We calculated the maximum lasting d-shell moment and maximum instantaneous d-shell moment of 17 crystals of three elements with PBEsol+DMFT, running w2dynamics 1.1.5 on the bands of Quantum ESPRESSO 7.5, and the values are set out in the table below. The crystal structures had been relaxed beforehand with r2SCAN. The DMFT results are for the paramagnetic state at 600 K. The mean atomic mass listed in the table followed from the formula alone, not from the calculations.

```
crystal,mean atomic mass (u),max. lasting moment of a d shell (μB),max. instantaneous moment of a d shell (μB)
SrFeO2 (P4/mmm),43.87,3.799,3.84
TiFeO3 (R-3),30.34,3.813,3.84
CrPdPt3 (Cm),148.73,3.602,3.83
TiV3Mn8 (P-4m2),53.35,0.461,2.03
NiCu3O4 (Fmmm),39.17,1.788,1.85
Nb2Al3Ir (P6_3/mmc),76.50,0.086,1.75
MoSi3C4 (P3m1),28.53,0.150,1.74
Ta3NbSi2 (Fmm2),115.32,0.077,1.72
TaNbAl6 (P4/mmm),54.47,0.053,1.70
TiTaAl4 (Amm2),56.12,0.100,1.64
ZrTiSi4 (Amm2),41.91,0.082,1.63
Ti3NO2 (P-3m1),31.60,0.418,1.61
Ca3V2O7 (I4/mmm),27.84,0.393,1.57
TiAlN2 (R-3m),25.72,0.139,1.44
Ni3Cu3Sn2 (Pm),75.52,0.067,0.96
Ba3PdO4 (I4/mmm),72.80,0.031,0.85
Ba2CuO3 (Immm),64.37,0.041,0.68
```

Where the maximum lasting d-shell moment was larger, the maximum instantaneous d-shell moment was mostly larger too. An exception was found in Ti3NO2 and Nb2Al3Ir. Although the maximum lasting d-shell moment was larger for Ti3NO2 (0.418 μB) than for Nb2Al3Ir (0.086 μB), the maximum instantaneous d-shell moment of Ti3NO2 was smaller: 1.61 μB against 1.75 μB. The values of the maximum lasting d-shell moment spanned the range between Ba3PdO4, with 0.031 μB, and TiFeO3, with 3.813 μB.